The band gap and volume per atom of crystals that contain silicon

For 12 crystals that contain silicon, the band gap and volume per atom were calculated with SCAN, using GPAW, and are collected in the table below.

| crystal | structure | band gap (eV) | volume per atom (Å³) |
|---|---|---|---|
| SrAl2Si2 | P-3m1 | 0.000 | 22.58 |
| SiPb | CsCl type | 0.000 | 23.22 |
| MoSi2 | I4/mmm | 0.000 | 13.34 |
| SiGe | NiAs type | 0.000 | 17.73 |
| RuSi2 | fluorite | 0.000 | 14.83 |
| GeSiC2 | R3m | 0.584 | 11.61 |
| Be2SiGeAs4 | I-4 | 0.835 | 19.31 |
| SiC | wurtzite | 2.656 | 10.37 |
| SnSiO4 | F-43m | 3.816 | 22.19 |
| ZrSiO4 | F-43m | 5.407 | 23.25 |
| Si3GeO8 | C2 | 5.447 | 14.14 |
| Cs2SiF6 | Fm-3m | 8.034 | 19.39 |

In this table, the volume per atom and the band gap show no clear relation to each other. No crystal in the table has a volume per atom above that of ZrSiO4, which is 23.25 Å³, and none has one below that of SiC, which is 10.37 Å³. The volume per atom of Be2SiGeAs4 (19.31 Å³) is close to that of Cs2SiF6 (19.39 Å³). Their band gap, however, differs clearly, at 0.835 eV against 8.034 eV.